Computed net spin moment per atom and mean nearest-neighbour distance for crystals of space group Pmm2 that contain oxygen

The net spin moment per atom and mean nearest-neighbour distance of the 7 crystals of space group Pmm2 that contain oxygen in the following table are calculated values, obtained with rev-vdW-DF2 as implemented in VASP.

| crystal | net moment per atom (μB) | mean nearest-neighbour distance (Å) |
|---|---|---|
| Ti2AlFeO6 | 0.547 | 1.8501 |
| Cr2SeCl2O | 1.000 | 2.2431 |
| Cr2SCl2O | 1.000 | 2.2270 |
| Cr2SI2O | 1.000 | 2.3627 |
| CuSnO2 | 0.074 | 2.0235 |
| Cr2SBr2O | 1.000 | 2.2833 |
| NbFeSn2O6 | 0.500 | 1.9636 |

Of all the crystals in the table, Cr2SI2O shows the largest mean nearest-neighbour distance (2.3627 Å) and Ti2AlFeO6 the smallest (1.8501 Å). In general, a larger mean nearest-neighbour distance goes along with a larger net spin moment per atom in this set.

CuSnO2 and Ti2AlFeO6 go against this: CuSnO2 has the larger mean nearest-neighbour distance of the two (2.0235 Å against 1.8501 Å), yet its net spin moment per atom is smaller (0.074 μB against 0.547 μB). Going down the group in the series Cr2SCl2O 2.2270 Å, Cr2SBr2O 2.2833 Å, Cr2SI2O 2.3627 Å, the mean nearest-neighbour distance rises at each step.